**Calculated outward shift of the neighbours and maximum shift of a host atom of point defects in crystals that contain arsenic**

This table gathers outward shift of the neighbours and maximum shift of a host atom for 16 point defects in crystals that contain arsenic. All of them came from r2SCAN calculations run in VASP.

| crystal | crystal structure | defect | mean outward shift of neighbours (Å) | max. shift of a host atom (Å) |
|---|---|---|---|---|
| Mg4PbAs2P2 | P4/mmm | Pb vacancy, cell of 35 atoms | 0.15 | 0.3 |
| Ga2In2As3P | P3m1 | Ga-on-P antisite, cell of 32 atoms | 0.03 | 0.1 |
| SrAg4SbAs | R3m | Ag-on-As antisite, cell of 28 atoms | 0.11 | 0.5 |
| AlGa4As5 | R3m | Ga-on-Al antisite, cell of 40 atoms | 0.00 | 0.0 |
| B2AsP | P-4m2 | As-on-B antisite, cell of 32 atoms | 0.32 | 0.4 |
| Mg4AsBr3Cl2 | P-62m | Mg vacancy (next to 2 As and 3 Br), cell of 29 atoms | 0.09 | 0.2 |
| BiAsO4 | P2_1/c | O vacancy (site 3 of 4), cell of 23 atoms | -0.22 | 0.2 |
| Rh2As | antifluorite | As-on-Rh antisite, cell of 24 atoms | 0.13 | 0.1 |
| GaIn2As3 | P3m1 | As vacancy (next to 3 Ga and 1 In), cell of 23 atoms | -0.10 | 0.8 |
| Al3Sb2As | Imm2 | Al vacancy (next to 1 As and 3 Sb), cell of 29 atoms | -0.20 | 0.3 |
| Al4Sb2AsP | R3m | Sb-on-P antisite, cell of 32 atoms | 0.18 | 0.3 |
| AlIn4AsP4 | R3m | Al-on-P antisite (site 1 of 4), cell of 30 atoms | 0.11 | 0.1 |
| Al5GaAs3P3 | P3m1 | Al vacancy (site 2 of 5), cell of 47 atoms | 0.03 | 0.3 |
| AlGa5As6 | Pm | As vacancy (site 4 of 6), cell of 23 atoms | -0.13 | 0.5 |
| GaIn3AsN3 | P3m1 | N vacancy (next to 3 Ga and 1 In), cell of 31 atoms | -0.01 | 0.4 |
| Ga5As3N2 | Imm2 | Ga vacancy (next to 4 As), cell of 29 atoms | -0.35 | 0.4 |

Knowing the outward shift of the neighbours of a crystal here said little about its maximum shift of a host atom. The mean outward shift of the neighbours was 0.14 Å for the 6 crystals that contain phosphorus and -0.07 Å for the remainder.